For 9 crystals that contain gold, the elastic constant C44, bulk modulus and mean nearest-neighbour distance given below were calculated with PET-OMat-S using UPET 0.3.1.

| crystal | C44 (GPa) | bulk modulus (GPa) | mean nearest-neighbour distance (Å) |
|---|---|---|---|
| Au2Pb (cubic Laves) | 12 | 85.3 | 3.03 |
| AuSnTeSe (R3m) | 12 | 55.3 | 2.89 |
| VAu3 (Cu3Au type) | 17 | 120.8 | 2.92 |
| Li4CuAuSb2 (R3m) | 18 | 53.6 | 2.76 |
| Sr2AgAuAs2 (P-6m2) | 24 | 52.3 | 2.88 |
| LiAu2H6 (P321) | 27 | 49.2 | 1.84 |
| HfGaAu (half-Heusler) | 62 | 123.5 | 2.71 |
| InNi2Au (P4/mmm) | 79 | 142.6 | 2.71 |
| Ni3Au (Cu3Au type) | 95 | 186.1 | 2.61 |

Au2Pb has the largest mean nearest-neighbour distance in the table, at 3.03 Å, and LiAu2H6 the smallest, at 1.84 Å. Crystals with a higher elastic constant C44 generally have a smaller mean nearest-neighbour distance. InNi2Au departs from this: its elastic constant C44 is higher than that of LiAu2H6 (79 GPa against 27 GPa), yet its mean nearest-neighbour distance is larger (2.71 Å against 1.84 Å).